## Crystals with the half-Heusler structure that contain silicon, minimum direct gap and mean nearest-neighbour distance

For 9 crystals with the half-Heusler structure that contain silicon I calculated the minimum direct gap and mean nearest-neighbour distance with LDA, running the calculations in GPAW 26.7.0. The table lists the results.

```
crystal,minimum direct gap (eV),mean nearest-neighbour distance (Å)
ScAuSi,1.7,2.629
ZrPtSi,1.8,2.609
HfPtSi,2.1,2.599
HfPdSi,1.4,2.582
TiPtSi,1.7,2.513
HfNiSi,1.1,2.459
TaCoSi,1.6,2.397
NbCoSi,1.1,2.396
VCoSi,1.0,2.306
```

The mean nearest-neighbour distance ranges from 2.306 Å for VCoSi up to 2.629 Å for ScAuSi. Most crystals with a larger minimum direct gap also come out with a larger mean nearest-neighbour distance. Compare HfPtSi with ScAuSi. With 2.1 eV against 1.7 eV, HfPtSi has a larger minimum direct gap, yet its mean nearest-neighbour distance of 2.599 Å is smaller than the 2.629 Å of ScAuSi. I see a steady rise of the mean nearest-neighbour distance along VCoSi 2.306 Å, NbCoSi 2.396 Å, TaCoSi 2.397 Å, where a single element moves down a group.